This table lists the net spin moment per atom and volume per atom of 11 crystals that contain oxygen. The values were calculated with PBEsol in VASP 6.6.1.

| crystal | structure | net moment per atom (μB) | volume per atom (Å³) |
|---|---|---|---|
| SmAgO3 | cubic perovskite | 1.059 | 12.745 |
| SrMgMn2O5 | Pmmm | 0.754 | 11.454 |
| MnH4Br2O2 | C2/m | 0.556 | 14.296 |
| VCrO4 | Cmcm | 0.500 | 11.370 |
| TiNb2VO8 | C222 | 0.208 | 12.045 |
| VZnO3 | Cmcm | 0.200 | 13.893 |
| La2CoSiO6 | P4/mmm | 0.155 | 10.726 |
| LaMgTiO4 | I4mm | 0.138 | 12.097 |
| AlIn2RuO6 | R-3 | 0.100 | 10.671 |
| Hf3VO8 | C2/m | 0.083 | 11.676 |
| ZrHfTiVO8 | Pm | 0.083 | 18.191 |

Of the crystals in the table, 3 contain titanium. Their mean net spin moment per atom is 0.143 μB. The mean net spin moment per atom of all others is 0.426 μB. I could not find a clear trend between the net spin moment per atom and the volume per atom in this table.

These results do not prove that the crystals can be made. Some of the crystals exist only on paper.